Table of gap between filled and empty levels and defect formation energy, selenium vacancies

For 16 selenium vacancies, the gap between filled and empty levels and defect formation energy were calculated in VASP 6.6.1 with PBE+D3(BJ). The results are tabulated here.

```
crystal     crystal structure                                                                  defect  gap between filled and empty levels (eV)  defect formation energy (eV)
InSe                 P6_3/mmc  Se vacancy, −4.5% biaxial strain in the (0001) plane, cell of 31 atoms                                     0.607                           1.0
TiSnSe4                  P3m1                              Se vacancy (site 2 of 4), cell of 23 atoms                                     0.000                           1.2
SnSeS                    P3m1                              Se vacancy (site 1 of 4), cell of 35 atoms                                     0.333                           1.3
InSb3Se6                  R3m                              Se vacancy (site 5 of 6), cell of 29 atoms                                     0.181                           1.6
Bi6TeSe5                 P3m1                              Se vacancy (site 2 of 5), cell of 35 atoms                                     0.000                           1.9
TiSn3Se4S4               P3m1                              Se vacancy (site 3 of 4), cell of 47 atoms                                     0.000                           2.0
Ga4SeS3                  P3m1  Se vacancy, −2.4% biaxial strain in the (0001) plane, cell of 31 atoms                                     0.693                           2.0
Sb2Te2Se                 R-3m                                            Se vacancy, cell of 34 atoms                                     0.000                           2.1
In6Se5S                    Cm                              Se vacancy (site 3 of 5), cell of 35 atoms                                     0.466                           2.2
GaSe                      R3m                              Se vacancy (site 2 of 2), cell of 51 atoms                                     0.647                           2.7
Ga8Se7S                  P3m1                              Se vacancy (site 3 of 7), cell of 47 atoms                                     0.437                           2.8
Ga2In2Se3S               P3m1                              Se vacancy (site 3 of 3), cell of 31 atoms                                     0.185                           3.0
W3MoSe7S                 P3m1                              Se vacancy (site 5 of 7), cell of 35 atoms                                     0.224                           3.0
Ga2TeSe                  P3m1                              Se vacancy (site 3 of 4), cell of 47 atoms                                     0.185                           3.1
W3MoSe8                 P-6m2                              Se vacancy (site 3 of 4), cell of 35 atoms                                     0.661                           3.2
Hf2Se3S                  P3m1                              Se vacancy (site 1 of 6), cell of 35 atoms                                     0.000                           3.5
```

The gap between filled and empty levels and the defect formation energy show no consistent connection here. Mean gap between filled and empty levels: 0.062 eV for the 3 crystals that contain tellurium, 0.341 eV for the rest.